# Calculated density of states near the Fermi level, degree of spin polarisation near the Fermi level and net spin moment per atom for crystals of two elements

For 11 crystals of two elements I calculated the density of states near the Fermi level, degree of spin polarisation near the Fermi level and net spin moment per atom with LDA, using VASP, and collected the results below. All structures come from an earlier relaxation with PBEsol. No calculation is behind the mean atomic mass. It is read off the formula.

<table>
<tr><th>crystal</th><th>structure</th><th>DOS within 0.2 eV of the Fermi level (states/eV per atom)</th><th>degree of spin polarisation (%)</th><th>net moment per atom (μB)</th><th>mean atomic mass (u)</th></tr>
<tr><td>FePd</td><td>R-3m</td><td>0.86</td><td>64.97</td><td>1.56</td><td>81</td></tr>
<tr><td>Fe4Ni3</td><td>C2/m</td><td>1.29</td><td>25.60</td><td>1.55</td><td>57</td></tr>
<tr><td>Mn3Ga</td><td>I4/mmm</td><td>1.05</td><td>41.19</td><td>0.36</td><td>59</td></tr>
<tr><td>CoRh</td><td>WC type</td><td>1.49</td><td>11.05</td><td>1.04</td><td>81</td></tr>
<tr><td>AlCo</td><td>C2/m</td><td>0.88</td><td>23.71</td><td>0.16</td><td>43</td></tr>
<tr><td>FeGe</td><td>P6/mmm</td><td>0.90</td><td>63.92</td><td>0.60</td><td>64</td></tr>
<tr><td>Fe4N</td><td>Pm-3m</td><td>1.11</td><td>11.17</td><td>1.34</td><td>47</td></tr>
<tr><td>Al2Co</td><td>CdI2 type</td><td>0.68</td><td>0.39</td><td>0.08</td><td>38</td></tr>
<tr><td>Hf3V2</td><td>P3m1</td><td>1.40</td><td>7.72</td><td>0.11</td><td>127</td></tr>
<tr><td>FeNi</td><td>WC type</td><td>1.15</td><td>27.56</td><td>1.45</td><td>57</td></tr>
<tr><td>GaRu2</td><td>P6_3/mmc</td><td>1.36</td><td>2.18</td><td>0.28</td><td>91</td></tr>
</table>

Crystals with a larger net spin moment per atom mostly have a higher degree of spin polarisation near the Fermi level as well, though not in every case. Compare Fe4Ni3 and FeGe: Fe4Ni3 has a net spin moment per atom of 1.55 μB and FeGe one of 0.60 μB, so Fe4Ni3 has the larger net spin moment per atom. Its degree of spin polarisation near the Fermi level is lower, though: 25.60 % for Fe4Ni3, 63.92 % for FeGe. For the 5 crystals that contain iron, the net spin moment per atom averages 1.30 μB. The others average 0.34 μB.